For 10 films with (001) faces, the ionisation energy, electron affinity, surface energy and band gap were calculated with PBE in GPAW. The values are collected in the following table.

```
crystal       crystal structure    film  ionisation energy (eV)  electron affinity (eV)  surface energy (J/m²)  band gap (eV)
SrI2(001)                  Pnma   4.3 Å                   6.379                    2.86                  0.191            3.5
SiO2(001)              P4_32_12   8.8 Å                   8.096                    4.45                  1.867            3.6
Sc4InN5(001)               I4/m   4.5 Å                   3.907                    2.41                  1.018            1.5
CdSnO3(001)                C2/m  21.6 Å                   7.155                    6.29                  0.843            0.9
NaCl(001)             rock salt  14.0 Å                   6.740                    1.74                  0.141            5.0
HfO2(001)                  Pbca   5.1 Å                   7.112                    4.31                  1.542            2.8
HfTiO4(001)              P2_1/c  10.4 Å                   6.567                    4.04                  1.156            2.5
Li2CO3(001)                C2/c   8.7 Å                   5.828                    0.63                  0.289            5.2
ZnAs(001)                  Pbca   7.6 Å                   4.735                    3.89                  0.373            0.8
ZrO2(001)                P2_1/c  10.6 Å                   7.115                    3.22                  1.208            3.9
```

With 8.096 eV, the ionisation energy of SiO2(001) is the highest in the table. That of Sc4InN5(001), 3.907 eV, is the lowest. The table shows a tendency for the electron affinity to be larger in crystals whose ionisation energy is higher. The trend does not hold for NaCl(001) and ZnAs(001). Although the ionisation energy of NaCl(001) is higher, at 6.740 eV compared with 4.735 eV, its electron affinity is smaller: 1.74 eV against 3.89 eV. CdSnO3(001) and ZrO2(001) have nearly the same ionisation energy, 7.155 eV and 7.115 eV, but clearly different values of electron affinity, 6.29 eV and 3.22 eV. Splitting the table by whether the crystals contain oxygen gives a mean ionisation energy of 6.979 eV for those 6 and 5.440 eV for the rest.